# Values of in-plane Young's modulus and mean nearest-neighbour distance for sheets that contain bromine

This table covers 8 sheets that contain bromine. For each crystal it gives in-plane Young's modulus and mean nearest-neighbour distance, as calculated with SevenNet-l3i5 in SevenNet 0.13.0.

```
crystal,in-plane Young's modulus (N/m),mean nearest-neighbour distance (Å)
ZrHfBr2N2,108.5,2.4006
NiBrCl,41.0,2.4565
CoBrCl,37.3,2.5031
FeBrCl,31.2,2.5166
GeIBr,25.3,2.9223
SnIBr,13.2,3.0892
PbIBr,13.1,3.1497
BaIBr,7.6,3.3470
```

At 3.3470 Å, BaIBr has the largest mean nearest-neighbour distance in the table. At the other end stands ZrHfBr2N2, with 2.4006 Å. The in-plane Young's modulus and the mean nearest-neighbour distance put the crystals in opposite orders. This holds without exception.